## Calculated band gap, volume per atom and density for crystals that contain fluorine

This table covers 10 crystals that contain fluorine. The columns give band gap, volume per atom and density, calculated with PBE+D3(BJ) using the unnamed plane-wave code.

| crystal | band gap (eV) | volume per atom (Å³) | density (g/cm³) |
|---|---|---|---|
| CdF2 (fluorite) | 3.0 | 13.4 | 6.190 |
| CdF2 (P6_3mc) | 2.9 | 13.8 | 6.033 |
| BaBrF (PbFCl type) | 4.8 | 25.2 | 5.182 |
| BaMgSbF (P4/nmm) | 1.2 | 25.4 | 4.941 |
| BaMgPF (P4/nmm) | 1.8 | 21.7 | 4.056 |
| MgF2 (Pa-3) | 6.9 | 10.3 | 3.354 |
| Na2AgAsF6 (I4mm) | 2.4 | 17.2 | 3.305 |
| KMgF3 (cubic perovskite) | 7.2 | 13.0 | 3.085 |
| KBF3 (P3m1) | 0.0 | 14.9 | 2.391 |
| Cl3F (P2/m) | 0.8 | 25.8 | 2.018 |

Of all entries, KMgF3 has the largest band gap (7.2 eV). KBF3 has the smallest (0.0 eV). On the whole, the band gap drops as the volume per atom rises. The tendency does not hold for BaBrF and KBF3. BaBrF has a larger volume per atom (25.2 Å³ vs. 14.9 Å³). Its band gap is nonetheless larger (4.8 eV vs. 0.0 eV). BaBrF and BaMgSbF have nearly the same volume per atom, 25.2 Å³ and 25.4 Å³. Their band gap differs clearly: 4.8 eV against 1.2 eV.